Comparing lattice parameter c, band gap and formation energy across crystals of space group Cmmm that contain tin

This table gives calculated lattice parameter c, band gap and formation energy for 8 crystals of space group Cmmm that contain tin. All values come from WC calculations that we run in SIESTA. The band gaps here come from WC, which usually underestimates them relative to measurement.

```
crystal      c (Å)  band gap (eV)  formation energy (eV/atom)
SrZr2SnO6   4.1852           2.27                      −3.098
Al3Sn       3.1090           0.00                       0.156
HfSnO4      3.2242           1.91                      −2.613
Mg2ZnSnO4   3.1629           0.16                      −1.892
Ba3Ti2SnO9  4.0494           2.29                      −3.107
Ag2AuSn3    4.0216           0.00                       0.024
MgZnSn2O4   3.2648           0.00                      −1.344
Zr2SnPb3O9  4.1472           2.38                      −2.181
```

As a rule, the table shows a larger band gap for crystals whose lattice parameter c is larger. The trend breaks for Ag2AuSn3 and HfSnO4. Although the lattice parameter c of Ag2AuSn3 is larger (4.0216 Å, compared with 3.2242 Å for HfSnO4), the band gap of Ag2AuSn3 is smaller (0.00 eV, compared with 1.91 eV).